Crystals of space group R3m that contain fluorine, calculated lattice parameter a and formation energy

Calculated lattice parameter a and formation energy for 8 crystals of space group R3m that contain fluorine. Method PET-MAD-S 1.6+D3(BJ), program UPET 0.3.1.

| crystal | a (Å) | formation energy (eV/atom) |
|---|---|---|
| MoAsF | 3.048 | −0.9946 |
| LiBiNF | 3.332 | −1.1127 |
| LiAsNF | 2.964 | −1.2518 |
| LuAuH2F2 | 3.380 | −1.5578 |
| LuAgNF | 3.443 | −1.6825 |
| LuAgPF | 4.061 | −1.7368 |
| CsLaNF | 3.827 | −2.1233 |
| KYI2F2 | 4.163 | −2.7373 |

Of all entries, KYI2F2 has the largest lattice parameter a and LiAsNF the smallest (4.163 Å and 2.964 Å). Crystals with a larger lattice parameter a mostly have a lower formation energy. Exception: MoAsF has the larger lattice parameter a (3.048 Å vs 2.964 Å for LiAsNF), but its formation energy is higher (−0.9946 eV/atom vs −1.2518 eV/atom). Whether every crystal listed here can be synthesized is not settled by calculations of this kind, and some are known only on paper.